Using Quantum ESPRESSO and PBE, we determined the distance to the site's neighbours and maximum atomic spin moment of 14 point defects in crystals that contain oxygen. The table summarizes these results.

| crystal | crystal structure | defect | mean distance to neighbours (Å) | max. spin moment of an atom (μB) |
|---|---|---|---|---|
| Li2TaNbO6 | R-3 | Sn-doped, cell of 40 atoms | 2.0685 | 0.069 |
| AlGa2InO6 | R3 | Zn-doped, cell of 40 atoms | 2.1658 | 0.080 |
| TiSnPb2O6 | I4mm | 8.33% F | 2.2428 | 0.125 |
| SiGeN2O | Cm | Ga-doped, cell of 30 atoms | 1.8903 | 0.159 |
| Al4GeO8 | C2/m | 12.5% Zn | 1.9273 | 0.192 |
| MgCO3 | R-3c | 25% B | 1.3724 | 0.203 |
| MgZnO2 | P3m1 | Ag-doped, +0.8% biaxial strain in the (0001) plane, cell of 36 atoms | 2.2419 | 0.260 |
| Zn2CdO3 | P3m1 | 8.33% N | 1.9832 | 0.349 |
| CaPtB2O6 | R-3 | 25% Si | 1.6225 | 0.440 |
| YAlO3 | P3m1 | 4.76% N | 1.8396 | 0.507 |
| ZrO2 | Ccce | 25% N, −3.6% biaxial strain in the (110) plane | 2.4367 | 0.526 |
| SnSiO4 | Cmmm | 12.5% N, +3% biaxial strain in the (010) plane | 2.0824 | 0.654 |
| TiTa2NiO8 | Imm2 | Mo-doped, cell of 36 atoms | 1.9793 | 1.540 |
| Sr2FeO3F | P4/nmm | 16.7% N | 1.7373 | 3.110 |

The maximum atomic spin moment and the distance to the site's neighbours did not follow each other in any evident way. The calculations placed Sr2FeO3F with 16.7% N at the top of the range in maximum atomic spin moment, with 3.110 μB, and Sn-doped Li2TaNbO6 at the bottom, with 0.069 μB.